The table below lists the work function and mean nearest-neighbour distance of 16 films with (100) faces, which I calculated with PBE in Quantum ESPRESSO.

```
crystal        crystal structure                    film  work function (eV)  mean nearest-neighbour distance (Å)
ZrTiN2(100)                 C2/m                   6.7 Å                2.53                                2.127
HfTiN(100)                Pmn2_1                   7.9 Å                3.22                                2.064
CsFeMoP2(100)              I-4m2                   5.9 Å                3.25                                2.553
Ti2SiGe(100)                C2/m                   6.6 Å                3.63                                2.634
BaGaCuP2(100)              I-4m2                   5.9 Å                3.73                                2.500
TiAl2Cu(100)                Imm2                   8.2 Å                3.75                                2.570
Nb3B2(100)                P4/mbm                  12.4 Å                3.86                                2.179
ZrHf3N4(100)                Imm2                   7.9 Å                3.97                                2.168
LaRhGe3(100)                I4mm                   8.9 Å                4.05                                2.598
Sn(100)                 I4_1/amd                  14.8 Å                4.09                                3.029
AlAg(100)                   P2/m                   8.6 Å                4.14                                2.678
TiFeSb4(100)                I422                  13.3 Å                4.59                                2.750
WSiGe(100)                  I4mm                   6.6 Å                4.85                                2.593
PdSi(100)                   Pnma                  11.2 Å                4.85                                2.433
MnCoB2(100)               Pmn2_1                   6.0 Å                4.88                                1.926
Ni3Pt2(100)                    –  8 Å, Pt at the surface                5.24                                2.556
```

Set side by side, the mean nearest-neighbour distances and work functions of these crystals show no clear pattern. Taking only the 3 crystals that contain nitrogen, I get a mean work function of 3.24 eV, against 4.22 eV for all other entries. Of all entries, Ni3Pt2(100) comes out with the largest work function (5.24 eV). The smallest work function is that of ZrTiN2(100), at 2.53 eV.